Calculations with MEAM in LAMMPS gave the volume per atom and density of 8 crystals that contain iron, which are listed in the table. The mean atomic mass in the table was not a calculated result but followed from the formula.

\begin{tabular}{lrrr}
\hline
crystal & volume per atom (Å³) & mean atomic mass (u) & density (g/cm³) \\
\hline
Mn2FeNi (P2/m) & 11.941 & 56 & 7.8 \\
Fe4Co (I4/m) & 11.656 & 56 & 8.0 \\
Fe4CoNi (Amm2) & 11.629 & 57 & 8.1 \\
Fe7Co6Ni (P2/m) & 11.643 & 57 & 8.2 \\
FeCo (P2/c) & 11.390 & 57 & 8.4 \\
FeCo (Cm) & 11.516 & 57 & 8.3 \\
FeCo3 (P-6m2) & 11.235 & 58 & 8.6 \\
FeCo3 (Cu3Au type) & 11.336 & 58 & 8.5 \\
\hline
\end{tabular}

Mn2FeNi had the largest volume per atom, at 11.941 Å³, and FeCo3 (P-6m2) the smallest, at 11.235 Å³. Crystals with a higher density mostly had a smaller volume per atom. Against this, Fe7Co6Ni had a higher density than Fe4CoNi (8.2 g/cm³ and 8.1 g/cm³), while its volume per atom was larger (11.643 Å³ and 11.629 Å³). Averaged over the 3 crystals that contain nickel, the volume per atom was 11.738 Å³, against 11.427 Å³ for the rest.